## Calculated effective hole mass and band gap of crystals that contain aluminium

Listed below are 17 crystals that contain aluminium together with their effective hole mass and band gap, as calculated in SIESTA 5.4.2 at the AM05 level. The geometries used here come from an earlier relaxation with PBE.

| crystal | structure | hole mass (mₑ) | band gap (eV) |
|---|---|---|---|
| Al3Sb2As | P-4m2 | 0.177 | 0.8 |
| Al3SbAs2 | Pm | 0.213 | 1.0 |
| Al2Ga2AsP3 | Amm2 | 0.238 | 1.4 |
| Al4As3P | P-43m | 0.253 | 1.4 |
| AlGa2In2N5 | C222_1 | 0.282 | 0.8 |
| Al3B2As3P2 | R3m | 0.294 | 0.7 |
| Al4AsP3 | Amm2 | 0.302 | 1.3 |
| Al4AsP3 | P-43m | 0.304 | 1.2 |
| Al4GaP5 | I-4 | 0.307 | 1.6 |
| Y2Sc3AlN6 | P3m1 | 0.480 | 1.4 |
| Al2GaBN4 | Pm | 0.593 | 3.3 |
| ScAlInN3 | P3m1 | 0.610 | 0.9 |
| LaLuAl2O6 | R32 | 0.940 | 4.9 |
| LaScAl2O6 | I-42m | 1.039 | 3.1 |
| LaLuAl2O6 | I-42m | 1.070 | 3.8 |
| LaAl2BiO6 | R32 | 1.851 | 2.6 |
| Y3Al2BN6 | P3m1 | 2.444 | 1.7 |

For the effective hole mass, the extremes are Y3Al2BN6 (2.444 mₑ) and Al3Sb2As (0.177 mₑ), the former being the largest and the latter the smallest. There is a tendency, rather than a strict rule, for a larger effective hole mass to accompany a larger band gap. Compare ScAlInN3 with Al2Ga2AsP3. The effective hole mass is 0.610 mₑ for ScAlInN3 and 0.238 mₑ for Al2Ga2AsP3, so ScAlInN3 has the larger effective hole mass, but its band gap is smaller: 0.9 eV against 1.4 eV. A word of caution: calculations like these cannot establish that every crystal listed can be made, and some exist only on paper.